For 14 crystals of space group Cm that contain nitrogen we calculated minimum direct gaps with LDA, using SIESTA, and collected the results in the table. The crystal structures had been relaxed with PBE before these calculations. Mean atomic masses are listed for reference. They follow from the formula alone.

```
crystal     mean atomic mass (u)  minimum direct gap (eV)
GaInN2                      53.1                    0.405
AlIn5N6                     57.1                    0.177
Ga3InN4                     47.5                    0.927
YAl3N4                      28.2                    3.008
Y2GaBN4                     39.3                    0.473
GaIn2BN4                    45.8                    0.442
MgGe2PbN4                   54.1                    1.318
Y2TaNO8                     41.7                    0.631
Ti2Si2SN4O                  25.6                    2.009
ScAl3N4                     22.7                    3.812
SiGeN2O                     28.9                    3.382
Sc2AlGaN4                   30.3                    1.413
ScAlIn2N4                   44.7                    1.219
AlGaIn2N4                   47.8                    0.659
```

The minimum direct gap and the mean atomic mass tend to move in opposite directions: a larger minimum direct gap usually comes with a lower mean atomic mass. The tendency does not hold for MgGe2PbN4 and Y2GaBN4. The minimum direct gap of MgGe2PbN4 is larger, at 1.318 eV against 0.473 eV, but its mean atomic mass is higher: 54.1 u against 39.3 u.

No crystal here exceeds the minimum direct gap of ScAl3N4, which is 3.812 eV, and none falls below that of AlIn5N6, which is 0.177 eV. The 6 crystals that contain indium have a mean minimum direct gap of 0.638 eV. The others average 2.006 eV. Not all of the crystals listed here are necessarily possible to make, and calculations of this kind cannot tell. Some exist only on paper.